The following table contains the distance to the site's neighbours and change in volume per atom of 6 lithium-doped crystals that contain selenium. These values were obtained by calculation with rVV10, run in the unnamed code.

| crystal | crystal structure | defect | mean distance to neighbours (Å) | change in volume (%) |
|---|---|---|---|---|
| SnSb2Te2Se2 | R3m | Li-doped, cell of 28 atoms | 2.581 | -1.94 |
| SnSb4Se7 | P-3m1 | Li-doped, cell of 48 atoms | 2.874 | -1.59 |
| GaSe | P-6m2 | Li-doped, cell of 32 atoms | 2.487 | -0.80 |
| InSe | R3m | Li-doped, cell of 28 atoms | 2.720 | -1.82 |
| PtSe2 | CdI2 type | Li-doped, cell of 27 atoms | 2.655 | -1.60 |
| WSe2 | P6_3/mmc | Li-doped, cell of 54 atoms | 2.623 | 0.54 |

The distance to the site's neighbours and the change in volume per atom did not appear to be related in any clear way for these crystals. The distance to the site's neighbours ranged from 2.487 Å for Li-doped GaSe to 2.874 Å for Li-doped SnSb4Se7.